Ionisation energy, band gap and electron affinity for a set of films that contain arsenic

Here we collect calculated values of the ionisation energy, band gap and electron affinity for 10 films that contain arsenic. Every value comes from LDA calculations run in GPAW 26.7.0. The geometries used here come from an earlier relaxation with PBEsol.

```
crystal           crystal structure                     film  ionisation energy (eV)  band gap (eV)  electron affinity (eV)
Al2GaAs2P(11-20)               P3m1                    5.9 Å                   5.556            0.3                     5.3
CdGeAsP(11-20)                  R3m                    8.2 Å                   5.198            0.4                     4.8
AlGa2As2N(100)                I-4m2                    3.7 Å                   4.946            0.4                     4.5
AlGaInAs3(10-10)                  –   7 Å, As at the surface                   5.037            0.9                     4.1
AlGa2As2P(010)                 Imm2                   11.9 Å                   5.255            0.9                     4.3
Al3InAs4(010)                    Cm                    8.2 Å                   5.364            1.1                     4.2
AlInSbAs(11-20)                P3m1                    8.6 Å                   5.134            1.1                     4.0
Ga3AsP2(100)                 Cmc2_1                   17.5 Å                   5.305            1.2                     4.1
CaLiGaAs2(11-20)               P3m1                    4.2 Å                   4.527            1.3                     3.2
AlAs(10-10)                       –  14 Å, As at the surface                   5.408            1.4                     4.0
```

As a general trend, a crystal with a larger electron affinity tends to have a smaller band gap. Compare Al3InAs4(010) with AlGaInAs3(10-10). The electron affinity is 4.2 eV for Al3InAs4(010) and 4.1 eV for AlGaInAs3(10-10), so Al3InAs4(010) has the larger electron affinity, but its band gap is larger: 1.1 eV against 0.9 eV. The electron affinity ranges from 3.2 eV for CaLiGaAs2(11-20) up to 5.3 eV for Al2GaAs2P(11-20).